### Band gaps in crystals of four elements, computed values

This table holds the band gaps of 10 crystals of four elements. The numbers come from r2SCAN calculations run in VASP 6.6.1. The structures used here come from an earlier relaxation with PBEsol, which is another method. The mean atomic mass is not a calculated result. It follows from the formula.

| crystal | structure | band gap (eV) | mean atomic mass (u) |
|---|---|---|---|
| NaLaZr2O6 | Cm | 4.00 | 44.03 |
| Si2GeSnO8 | P321 | 3.53 | 31.29 |
| HfGe2SnO8 | I-4 | 3.09 | 47.54 |
| SiGe2SnO8 | Imm2 | 2.48 | 35.00 |
| Sr6AlInN6 | P-6 | 0.78 | 53.68 |
| AlGa2P2N | Imm2 | 0.74 | 40.40 |
| HfTiTa2O8 | Immm | 0.00 | 59.69 |
| GaSbTe2S | Pm | 0.00 | 95.75 |
| Co2NiPtSi4 | Pm | 0.00 | 60.50 |
| Li2AuAsTe4 | P-42m | 0.00 | 99.52 |

As a rule, a higher mean atomic mass comes with a smaller band gap. There may be exceptions. Not all crystals follow it. NaLaZr2O6 has a higher mean atomic mass than SiGe2SnO8, 44.03 u versus 35.00 u. Its band gap, however, is larger: 4.00 eV versus 2.48 eV. Take the 5 crystals that contain oxygen. On average, their band gap is 2.62 eV. The other crystals average 0.30 eV.